Below you will find electron affinity, mean nearest-neighbour distance, minimum direct gap and surface energy of 7 films with (11-20) faces. The numbers come from PBEsol calculations run in VASP.

| crystal | crystal structure | film | electron affinity (eV) | mean nearest-neighbour distance (Å) | minimum direct gap (eV) | surface energy (J/m²) |
|---|---|---|---|---|---|---|
| Mg3Bi2(11-20) | P-3m1 | 4.7 Å | 3.6 | 2.891 | 0.945 | 0.44 |
| CdPbSeS(11-20) | R3m | 4.1 Å | 3.4 | 2.571 | 2.146 | 0.25 |
| AlGaSbAs(11-20) | R3m | 8.3 Å | 4.2 | 2.494 | 1.047 | 0.62 |
| AlInAs2(11-20) | P3m1 | 12.4 Å | 4.0 | 2.492 | 1.135 | 0.55 |
| Al3Ga2Sb2As3(11-20) | R3m | 4.2 Å | 3.8 | 2.471 | 1.606 | 0.52 |
| GeS(11-20) | R3m | 7.5 Å | 4.0 | 2.429 | 0.983 | 0.28 |
| MgCdS2(11-20) | R3m | 4.1 Å | 3.6 | 2.391 | 2.776 | 0.45 |

Of all the crystals listed, AlGaSbAs(11-20) has the highest surface energy (0.62 J/m²) and CdPbSeS(11-20) the lowest (0.25 J/m²). In most cases a larger electron affinity goes along with a higher surface energy. GeS(11-20) and MgCdS2(11-20) are a case where it does not hold. GeS(11-20) has 4.0 eV for electron affinity and MgCdS2(11-20) has 3.6 eV, yet the surface energy of GeS(11-20) is lower, at 0.28 J/m² against 0.45 J/m².